**Defect formation energy and maximum shift of a host atom for a set of antimony interstitials**

The table lists defect formation energy and maximum shift of a host atom for 7 antimony interstitials. All values were obtained from PET-OMAD-S calculations in UPET 0.3.1.

```
crystal     crystal structure                             defect  defect formation energy (eV)  max. shift of a host atom (Å)
GeSb2Te3Se                R3m  Sb interstitial, cell of 29 atoms                          1.48                          0.866
GaIn4Sb5                  R3m  Sb interstitial, cell of 31 atoms                          1.70                          1.563
In6SbAs5                   Pm  Sb interstitial, cell of 25 atoms                          2.66                          1.161
K2HfSb2S6                 P-3  Sb interstitial, cell of 34 atoms                          2.37                          0.235
Ga4Sb3As                P-43m  Sb interstitial, cell of 33 atoms                          2.83                          2.207
Na2Ti2Sb2O             I4/mmm  Sb interstitial, cell of 36 atoms                          2.81                          0.841
RuSb2                    Pnnm  Sb interstitial, cell of 25 atoms                          4.59                          1.151
```

Defect formation energies range from 1.48 eV for the Sb interstitial in GeSb2Te3Se to 4.59 eV for the Sb interstitial in RuSb2. We see no systematic dependence of defect formation energy on maximum shift of a host atom here.

All defects are neutral, and their energies refer to atoms exchanged with the pure elements.